**Computed density of states near the Fermi level and volume per atom of selected crystals of space group R-3m**

For 11 crystals of space group R-3m, the density of states near the Fermi level and volume per atom were calculated with PBE using SIESTA, and the results are given below.

\begin{tabular}{lrr}
\hline
crystal & DOS within 0.2 eV of the Fermi level (states/eV per atom) & volume per atom (Å³) \\
\hline
Ta5Al2C3 & 0.198 & 13.9 \\
AlIr & 0.540 & 14.4 \\
TiCu & 1.213 & 14.5 \\
CuMo3 & 1.028 & 15.3 \\
Li3Ga2 & 0.192 & 15.4 \\
Li2NiAg4Pt & 0.371 & 15.4 \\
ZrNiSi4 & 0.293 & 15.9 \\
Li3Al2 & 0.197 & 16.3 \\
Zr5Al2C3 & 0.286 & 16.6 \\
AuPd & 0.627 & 16.7 \\
Li3In2 & 0.217 & 19.4 \\
\hline
\end{tabular}

Comparing the volume per atom with the density of states near the Fermi level across the table reveals no clear pattern. Among these crystals, the volume per atom is largest for Li3In2 (19.4 Å³) and smallest for Ta5Al2C3 (13.9 Å³).